Distance to the site's neighbours and change in volume per atom for a set of point defects in crystals that contain phosphorus

The distance to the site's neighbours and change in volume per atom of 7 point defects in crystals that contain phosphorus are collected here. Each value is the result of a calculation with MACE-MPA-0 in MACE.

```json
[
  {"crystal": "In2SbP", "crystal structure": "R3m", "defect": "25% Si", "mean distance to neighbours (Å)": 2.60, "change in volume (%)": -0.116},
  {"crystal": "Mg2PN3", "crystal structure": "Cmc2_1", "defect": "Mn-doped, cell of 48 atoms", "mean distance to neighbours (Å)": 2.13, "change in volume (%)": 0.185},
  {"crystal": "AlP", "crystal structure": "I-4m2", "defect": "12.5% Pb, −0.8% biaxial strain in the (001) plane", "mean distance to neighbours (Å)": 2.61, "change in volume (%)": 3.588},
  {"crystal": "Ga4P3N", "crystal structure": "P-43m", "defect": "Si-doped, cell of 32 atoms", "mean distance to neighbours (Å)": 2.43, "change in volume (%)": 3.467},
  {"crystal": "Al5GaAs2P4", "crystal structure": "Cm", "defect": "12.5% C", "mean distance to neighbours (Å)": 2.03, "change in volume (%)": -3.560},
  {"crystal": "Ga3InB2P6", "crystal structure": "P3m1", "defect": "Si-doped, cell of 36 atoms", "mean distance to neighbours (Å)": 2.25, "change in volume (%)": -0.978},
  {"crystal": "BaCd2P2", "crystal structure": "P-3m1", "defect": "S-doped, cell of 30 atoms", "mean distance to neighbours (Å)": 2.85, "change in volume (%)": 0.255}
]
```

The distance to the site's neighbours is largest for S-doped BaCd2P2, at 2.85 Å, and smallest for Al5GaAs2P4 with 12.5% C, at 2.03 Å. As a rule here, the distance to the site's neighbours is larger in crystals whose change in volume per atom is larger.

Compare Mn-doped Mg2PN3 with In2SbP with 25% Si. With 0.185 % against −0.116 %, Mn-doped Mg2PN3 has the larger change in volume per atom. Its distance to the site's neighbours, however, is smaller, at 2.13 Å against 2.60 Å. Crystals that contain gallium, 3 in all, average 2.24 Å in distance to the site's neighbours, against 2.55 Å for the rest.